## Ionisation energy, electron affinity and band gap of films with (110) faces

Below are 13 films with (110) faces. For each, the table gives ionisation energy, electron affinity and band gap as calculated with PBEsol+D3 in GPAW. The crystal structures come from an earlier relaxation with PBEsol.

| crystal | crystal structure | film | ionisation energy (eV) | electron affinity (eV) | band gap (eV) |
|---|---|---|---|---|---|
| BP(110) | zinc blende | 12.8 Å | 5.508 | 5.203 | 0.305 |
| BPC2(110) | – | 11 Å, B at the surface | 5.057 | 4.685 | 0.372 |
| BAs(110) | zinc blende | 10.1 Å | 5.048 | 4.657 | 0.391 |
| Cu4SeO(110) | P-43m | 6.6 Å | 4.903 | 4.350 | 0.553 |
| ZnSnP2(110) | I-42d | 4.0 Å | 5.402 | 4.290 | 1.113 |
| GaN(110) | zinc blende | 7.9 Å | 5.824 | 4.213 | 1.611 |
| In2SbAs(110) | – | 9 Å, As at the surface | 4.741 | 4.097 | 0.643 |
| GaSb(110) | zinc blende | 17.3 Å | 4.496 | 4.089 | 0.407 |
| InSb(110) | – | 9 Å, Sb at the surface | 4.570 | 3.867 | 0.703 |
| ZnS(110) | zinc blende | 5.7 Å | 5.998 | 3.713 | 2.286 |
| MgSe(110) | zinc blende | 8.4 Å | 6.385 | 3.657 | 2.728 |
| SiC(110) | zinc blende | 12.3 Å, H-capped | 4.989 | 3.257 | 1.732 |
| Na2ZnGeO4(110) | C222_1 | 10.9 Å | 5.496 | 2.817 | 2.679 |

- The electron affinity mostly runs against the band gap. A larger band gap tends to mean a smaller electron affinity.
- An example that breaks the trend is ZnSnP2(110), whose band gap of 1.113 eV is larger than the 0.407 eV of GaSb(110), but whose electron affinity of 4.290 eV is larger than the 4.089 eV of GaSb(110).
- BP(110) has the largest electron affinity in the table, 5.203 eV. Na2ZnGeO4(110) has the smallest electron affinity, 2.817 eV.
- Split the table by whether the crystals contain boron. The 3 that do have a mean electron affinity of 4.848 eV. The others average 3.835 eV.